The table below lists the minimum direct gap and effective electron mass of 14 crystals of three elements, all of which I calculated with PBE+D3 in Quantum ESPRESSO. The structures used here had been relaxed beforehand with PBE+D3(BJ), not with the method of the calculations themselves.

| crystal | structure | minimum direct gap (eV) | electron mass (mₑ) |
|---|---|---|---|
| GaInSe2 | R3m | 0.33 | 0.072 |
| GaInSe2 | P6_3mc | 0.39 | 0.080 |
| In4Se3S | P3m1 | 0.39 | 0.083 |
| In2SeS | P-3m1 | 0.58 | 0.102 |
| GaInS2 | P6_3mc | 0.99 | 0.164 |
| ZnSiN2 | R3m | 0.74 | 0.228 |
| Mg2IBr3 | P3m1 | 3.03 | 0.287 |
| B2PN | Cmm2 | 0.95 | 0.425 |
| MgZnCl4 | P2/m | 4.47 | 0.470 |
| CdGeI4 | Pm | 2.19 | 0.626 |
| Al2SeS | P-6m2 | 2.38 | 0.674 |
| Al4Se3S | P3m1 | 2.20 | 0.764 |
| SbPF10 | P-1 | 4.13 | 1.250 |
| AsPF10 | P-1 | 4.03 | 1.552 |

On the whole, the effective electron mass is larger where the minimum direct gap is larger. Mg2IBr3 has a larger minimum direct gap than CdGeI4 (3.03 eV against 2.19 eV), yet its effective electron mass is smaller: 0.287 mₑ against 0.626 mₑ. Of the crystals listed, MgZnCl4 has the largest minimum direct gap, 4.47 eV, and GaInSe2 (R3m) the smallest, 0.33 eV.